The table below lists the electron affinity and ionisation energy of 13 films with (100) faces, as calculated with PBE in SIESTA. Relaxation of the crystal structures had been carried out with r2SCAN in advance.

| crystal | crystal structure | film | electron affinity (eV) | ionisation energy (eV) |
|---|---|---|---|---|
| Sr4CoCuN4(100) | C2/m | 12.4 Å | 1.2 | 1.32 |
| Cs2S3(100) | Cmc2_1 | 11.4 Å | 2.3 | 3.84 |
| In3AsP2(100) | Imm2 | 6.3 Å | 4.3 | 4.99 |
| BaTeS2(100) | P-42_1m | 10.8 Å | 4.0 | 5.05 |
| CuSbS2(100) | Pnma | 15.0 Å | 4.8 | 5.07 |
| Zn5TeSe2S2(100) | Imm2 | 8.0 Å | 3.3 | 5.13 |
| ScIn2N3(100) | Cmc2_1 | 10.7 Å | 4.0 | 5.30 |
| ZnHg2TeS2(100) | Imm2 | 4.3 Å | 3.5 | 5.52 |
| BaZrO3(100) | I4/mcm | 9.0 Å | 2.0 | 5.57 |
| HfTiO4(100) | Pmma | 5.8 Å | 4.0 | 6.30 |
| LaTaSiGeO8(100) | I-4m2 | 10.4 Å | 4.2 | 6.74 |
| MgSb2O6(100) | P4_2/mnm | 9.5 Å | 6.3 | 8.03 |
| KHF2(100) | I4/mcm | 5.5 Å | 0.8 | 8.26 |

The lowest ionisation energy is obtained for Sr4CoCuN4(100), with 1.32 eV, and the highest for KHF2(100), with 8.26 eV. Within this table, the electron affinity gives no clear indication of the ionisation energy.